# Computed band gap and surface energy for films that contain potassium

For this table we took 10 films that contain potassium and ran PBE calculations in CP2K to get their band gap and surface energy.

```
crystal            crystal structure    film  band gap (eV)  surface energy (J/m²)
K2SiF6(110)                    Fm-3m  11.7 Å          6.734                    0.2
KCl(110)                   CsCl type   8.1 Å          4.115                    0.2
K2Si2Pb2O7(10-10)                P-3   9.9 Å          3.150                    0.4
K2PtF6(10-10)                  P-3m1  15.3 Å          2.433                    0.2
K2PdCl6(111)                   Fm-3m   5.7 Å          1.464                    0.1
KInTe2(101)                   I4/mcm  11.4 Å          1.267                    0.3
KNa2AuO2(001)                   Pnnm   7.9 Å          1.120                    0.6
K5Ca2Bi3(100)                 I4/mmm   8.5 Å          0.000                    0.3
KLaAl8(010)                     C2/m   6.6 Å          0.000                    0.8
KMnP(100)                     P4/nmm   5.7 Å          0.000                    0.6
```

We saw surface energy run against band gap in the main, so that a larger band gap usually went with a lower surface energy. Take K2SiF6(110) and K2PdCl6(111). K2SiF6(110) had a larger band gap (6.734 eV vs. 1.464 eV) but a higher surface energy (0.2 J/m² vs. 0.1 J/m²), which went against the trend. KLaAl8(010) stood out with the highest surface energy of the set, 0.8 J/m², and K2PdCl6(111) with the lowest surface energy, 0.1 J/m².